Table of net spin moments per atom for crystals that contain titanium

With PBE in VASP, we calculate the net spin moments per atom of 18 crystals that contain titanium and list them below. The calculations start from crystal structures that PBEsol has already relaxed. The column of mean atomic mass needs no calculation. We read it off the formula.

\begin{tabular}{lrr}
\hline
crystal & net moment per atom (μB) & mean atomic mass (u) \\
\hline
TiVCu3Pb3 (P4mm) & 0.31 & 113.88 \\
TiNiBi2S6 (R3) & 0.20 & 71.69 \\
TiTa3O8 (P2/m) & 0.07 & 59.89 \\
Ti6NbCo16Mo (I-42m) & 0.18 & 59.12 \\
Ti2FeSeS2 (C2) & 0.00 & 49.11 \\
HfTi2VS8 (P2/m) & 0.08 & 48.47 \\
La2TiNiO6 (Fm-3m) & 0.20 & 48.04 \\
La2TiMnO6 (Fm-3m) & 0.10 & 47.66 \\
Sc2TiBiO6 (R3) & 0.10 & 44.28 \\
ZrTi2VS8 (P2/m) & 0.08 & 41.20 \\
Ti2MnSnO6 (R3) & 0.50 & 36.54 \\
TiGaO3 (R3c) & 0.20 & 33.12 \\
Ti3GaO6 (R3) & 0.10 & 30.93 \\
Ti4MnFeO8 (F-43m) & 0.42 & 30.73 \\
TiFeO3 (Pnma) & 0.80 & 30.34 \\
TiCdH3F3 (Pmmm) & 0.05 & 27.54 \\
Ti3VO8 (Immm) & 0.08 & 26.88 \\
Li2TiCoO4 (P2/m) & 0.12 & 23.08 \\
\hline
\end{tabular}

The mean atomic mass does not follow the net spin moment per atom in any clear way across these crystals. Splitting the table, we find a mean net spin moment per atom of 0.41 μB among the 3 crystals that contain iron and 0.16 μB among the remaining ones.